### Crystals of space group P3m1 that contain iodine: band gap, lattice parameter a and elastic constant C44

The table lists 6 crystals of space group P3m1 that contain iodine. For each crystal it gives the band gap, lattice parameter a and elastic constant C44. All values were calculated with rVV10 in the unnamed code.

| crystal | band gap (eV) | a (Å) | C44 (GPa) |
|---|---|---|---|
| PTeI | 0.714 | 4.013 | 14 |
| AsTeI | 0.882 | 4.131 | 14 |
| Sn3I5Br | 1.508 | 4.509 | 7 |
| Ge3I5Br | 1.640 | 4.256 | 7 |
| Pb3I5Br | 1.946 | 4.585 | 8 |
| PbI2 | 1.972 | 4.608 | 9 |

Crystals with a larger lattice parameter a mostly have a larger band gap as well. This is a tendency, not a strict rule. Sn3I5Br and Ge3I5Br go against this tendency. Sn3I5Br has the larger lattice parameter a, 4.509 Å against 4.256 Å. Yet its band gap is smaller, 1.508 eV against 1.640 eV. In the series Ge3I5Br 1.640 eV, Sn3I5Br 1.508 eV, Pb3I5Br 1.946 eV, one element moves down its group. The band gap neither rises nor falls all the way.